### Crystals of two elements: calculated shear modulus and elastic constant C11

The shear modulus and elastic constant C11 shown here for 10 crystals of two elements were not measured but calculated, with PBEsol as implemented in the unnamed code.

```
crystal    structure  shear modulus (GPa)  C11 (GPa)
AlAu            R-3m                 21.5     113.38
V2Pd          P4/nmm                 53.6     270.32
WB          I4_1/amd                218.2     591.88
V2Ga          I4/mmm                 92.3     255.91
Y2O3            R-3c                 64.7     269.81
NaIn2       P6_3/mmc                 11.7      64.12
CdS      zinc blende                 17.6      74.37
GdCu       CsCl type                 32.6     108.30
In2Co         P4/mmm                 53.2     185.93
Si13C             R3                 68.3     202.47
```

In most cases, a higher elastic constant C11 was accompanied by a higher shear modulus. This did not hold for V2Pd and V2Ga. The elastic constant C11 of V2Pd, 270.32 GPa, exceeded that of V2Ga, 255.91 GPa, but the shear modulus of V2Pd was lower, at 53.6 GPa against 92.3 GPa. The highest shear modulus in the table was found for WB (218.2 GPa), the lowest for NaIn2 (11.7 GPa).